## Calculation of defect formation energy and maximum shift of a host atom for point defects in crystals that contain lead

Below, 9 point defects in crystals that contain lead are listed together with their defect formation energy and maximum shift of a host atom, which were obtained from MACE-MPA-0 calculations in MACE 0.3.16.

```
crystal     crystal structure                                             defect  defect formation energy (eV)  max. shift of a host atom (Å)
SiPbTeC                     –         Te-on-Pb antisite, sheet, cell of 36 atoms                         0.120                          0.104
PbSe                rock salt                  Li interstitial, cell of 33 atoms                        -0.799                          0.271
Pb6Te2Se3S               C2/m  Se-on-Pb antisite (site 2 of 2), cell of 36 atoms                         1.683                          0.387
Mg4PbAs2P2             P4/mmm                       Pb vacancy, cell of 35 atoms                         1.932                          0.398
TiNbPb2O6              P4/mmm                Ti-on-Pb antisite, cell of 30 atoms                        -1.598                          0.625
PbCl2                fluorite                  Cu interstitial, cell of 25 atoms                         1.968                          0.656
SnPb2TeS2                P3m1                   S interstitial, cell of 25 atoms                         1.209                          0.877
Si5PbC6                  P3m1                   O interstitial, cell of 37 atoms                        -0.527                          0.903
PbBi2Te4                    –                Bi vacancy, sheet, cell of 27 atoms                         1.722                          0.935
```

Of all entries, the Bi vacancy in PbBi2Te4 has the largest maximum shift of a host atom, at 0.935 Å, while the Te-on-Pb antisite in SiPbTeC has the smallest, at 0.104 Å. No consistent trend of the maximum shift of a host atom with the defect formation energy could be identified in the table. The defect energies are calculated for neutral defects, with atoms exchanged with the pure elements.